**Results for films with (11-20) faces: band gap, electron affinity and ionisation energy**

The table below gives the band gap, electron affinity and ionisation energy of 8 films with (11-20) faces. All values were calculated with LAK in VASP 6.6.1. All structures come from a preceding relaxation carried out with PBE.

| crystal | crystal structure | film | band gap (eV) | electron affinity (eV) | ionisation energy (eV) |
|---|---|---|---|---|---|
| CaGaGeH(11-20) | P3m1 | 10.4 Å | 0.7 | 3.632 | 4.31 |
| MgSiN2(11-20) | P3m1 | 9.3 Å | 2.2 | 2.771 | 4.95 |
| NaBiSeS(11-20) | R3m | 8.3 Å | 2.1 | 2.991 | 5.10 |
| CsRbICl(11-20) | R3m | 10.2 Å | 3.9 | 1.481 | 5.43 |
| BP(11-20) | wurtzite | 11.2 Å | 1.2 | 4.451 | 5.70 |
| Al4InAs2P3(11-20) | R3m | 6.0 Å | 0.9 | 4.845 | 5.72 |
| LaBiS3(11-20) | P3m1 | 4.6 Å | 2.0 | 3.789 | 5.76 |
| MgCdTe2(11-20) | R3m | 4.6 Å | 2.8 | 3.118 | 5.87 |

If one sorts the crystals by electron affinity, the band gap mostly moves the other way: a larger electron affinity tends to come with a smaller band gap. One exception is BP(11-20). Its electron affinity is larger than that of CaGaGeH(11-20) (4.451 eV against 3.632 eV), and still its band gap, at 1.2 eV, is larger than that of CaGaGeH(11-20), at 0.7 eV. The largest band gap in the table belongs to CsRbICl(11-20), at 3.9 eV. The smallest belongs to CaGaGeH(11-20), at 0.7 eV.